Results for hafnium-doped crystals that contain oxygen: distance to the site's neighbours and change in volume per atom

Below are 16 hafnium-doped crystals that contain oxygen with their distance to the site's neighbours and change in volume per atom, as calculated in MACE with MACE-MPA-0.

| crystal | crystal structure | defect | mean distance to neighbours (Å) | change in volume (%) |
|---|---|---|---|---|
| ZrGeO4 | I4_1/a | Hf-doped, cell of 24 atoms | 2.2111 | -0.73 |
| ZrSiO4 | I4_1/amd | Hf-doped, cell of 48 atoms | 2.2085 | -0.39 |
| TaNbB2O8 | I-4m2 | Hf-doped, cell of 48 atoms | 2.1440 | 0.82 |
| ScAl2InO6 | R3 | Hf-doped, cell of 40 atoms | 2.1091 | 0.67 |
| Ba2ZrO4 | I4/mmm | Hf-doped, cell of 35 atoms | 2.1042 | -0.49 |
| ScFeO3 | R32 | Hf-doped, cell of 40 atoms | 2.1013 | 0.82 |
| Ba3Ta2CdO9 | P-3m1 | Hf-doped, cell of 30 atoms | 2.1001 | 0.83 |
| TaNbAl2O8 | Pnc2 | Hf-doped, cell of 48 atoms | 2.0981 | 0.91 |
| Ba2ZrSnO6 | P4/mmm | Hf-doped, cell of 40 atoms | 2.0960 | -0.51 |
| Mg2TiGeO6 | R3 | Hf-doped, cell of 40 atoms | 2.0837 | 1.24 |
| TiO2 | Pnma | Hf-doped, cell of 24 atoms | 2.0745 | 2.68 |
| SrTiO3 | cubic perovskite | Hf-doped, cell of 35 atoms | 2.0543 | 2.22 |
| YAl3O6 | R3 | Hf-doped, cell of 40 atoms | 2.0461 | -0.15 |
| WO3 | P4/nmm | Hf-doped, cell of 32 atoms | 2.0349 | 1.89 |
| LuYTa2O8 | C2 | Hf-doped, cell of 24 atoms | 2.0201 | 1.38 |
| ZnO | wurtzite | Hf-doped, cell of 36 atoms | 1.9735 | 2.77 |

- On the whole, the distance to the site's neighbours and the change in volume per atom move in opposite directions: a larger distance to the site's neighbours tends to come with a smaller change in volume per atom.
- Hf-doped TaNbB2O8 and Hf-doped Ba2ZrSnO6 do not follow this. The distance to the site's neighbours of Hf-doped TaNbB2O8 is larger (2.1440 Å versus 2.0960 Å), but its change in volume per atom of 0.82 % is larger than the -0.51 % of Hf-doped Ba2ZrSnO6.
- Crystals that contain zirconium (4 of them) have a mean change in volume per atom of -0.53 %, compared with 1.34 % for the others.
- In terms of change in volume per atom, Hf-doped ZrGeO4 sits at the low end with -0.73 % and Hf-doped ZnO at the high end with 2.77 %.
- The distance to the site's neighbours hardly differs between Hf-doped TaNbAl2O8 (2.0981 Å) and Hf-doped Ba2ZrSnO6 (2.0960 Å). The change in volume per atom does, though: 0.91 % for Hf-doped TaNbAl2O8, -0.51 % for Hf-doped Ba2ZrSnO6.